### Bulk modulus and elastic constant C44 for a set of crystals that contain indium

Below are the bulk modulus and elastic constant C44 for 19 crystals that contain indium, calculated with SevenNet-l3i5 as implemented in SevenNet 0.13.0.

| crystal | bulk modulus (GPa) | C44 (GPa) |
|---|---|---|
| AlGaIn2O6 (P-6m2) | 170.9 | 95.68 |
| MgZnIn4O8 (F-43m) | 137.0 | 66.56 |
| Li2LuInO4 (I-4m2) | 93.7 | 64.64 |
| InIrO4 (I4_1md) | 190.5 | 64.14 |
| InFeO3 (R3c) | 164.0 | 58.56 |
| HfZnIn2O6 (P-6m2) | 146.5 | 54.42 |
| Al3Ga2In2P7 (I-4m2) | 70.1 | 47.86 |
| HfIn2CdO6 (P-6m2) | 118.0 | 38.25 |
| In3AsP2 (I-4m2) | 54.8 | 34.43 |
| NbMnInCo (F-43m) | 144.1 | 32.13 |
| Al2InP3 (P3m1) | 67.9 | 31.13 |
| In3AsPN (P3m1) | 61.9 | 24.43 |
| GaInCdSe4 (I-4) | 29.8 | 21.20 |
| GaInS2 (P4/mmm) | 58.3 | 17.50 |
| Zr10AlIn6Sn (P-31m) | 96.4 | 16.57 |
| GaIn3Sb2As2 (R3m) | 40.2 | 14.96 |
| ScAlGaInSe6 (R3) | 60.3 | 14.08 |
| InCd2N (R-3m) | 56.1 | 12.69 |
| AlInCu2Se4 (P-3m1) | 51.6 | 4.84 |

AlGaIn2O6 has the highest elastic constant C44 in the table at 95.68 GPa, while AlInCu2Se4 has the lowest at 4.84 GPa. As a rough rule in this table, the elastic constant C44 is higher for crystals whose bulk modulus is higher, although not every pair follows it. This does not hold for Zr10AlIn6Sn and In3AsP2: the bulk modulus of Zr10AlIn6Sn is higher (96.4 GPa compared with 54.8 GPa), but its elastic constant C44 is lower, 16.57 GPa against 34.43 GPa. The mean elastic constant C44 is 63.18 GPa over the 7 crystals that contain oxygen and 22.65 GPa over the others.